### Computed density and volume per atom of crystals that contain silicon

Calculated density and volume per atom are given here for 7 crystals that contain silicon. The method is PBE, and the program is VASP 6.6.1. No calculation enters the mean atomic mass. It is fixed by the composition.

| crystal | structure | density (g/cm³) | mean atomic mass (u) | volume per atom (Å³) |
|---|---|---|---|---|
| SiC5 | P6_3/mcm | 2.22 | 15 | 11.00 |
| Si3B5 | P-4m2 | 2.50 | 17 | 11.48 |
| Si2SnB3 | P4mm | 4.53 | 35 | 12.67 |
| AgSi3 | Fm-3m | 4.90 | 48 | 16.28 |
| Si2Br3 | P6/mmm | 2.79 | 59 | 35.21 |
| Si2I | Pnnm | 3.78 | 61 | 26.81 |
| In2SiS | Pbam | 4.46 | 72 | 27.00 |

- At 35.21 Å³, Si2Br3 has the largest volume per atom in the table. At the other end stands SiC5, with 11.00 Å³.
- Crystals with a larger volume per atom mostly have a higher mean atomic mass as well. The rule has exceptions.
- One exception is Si2Br3. Its volume per atom of 35.21 Å³ exceeds the 26.81 Å³ of Si2I. Its mean atomic mass, 59 u, is nevertheless lower than the 61 u of Si2I.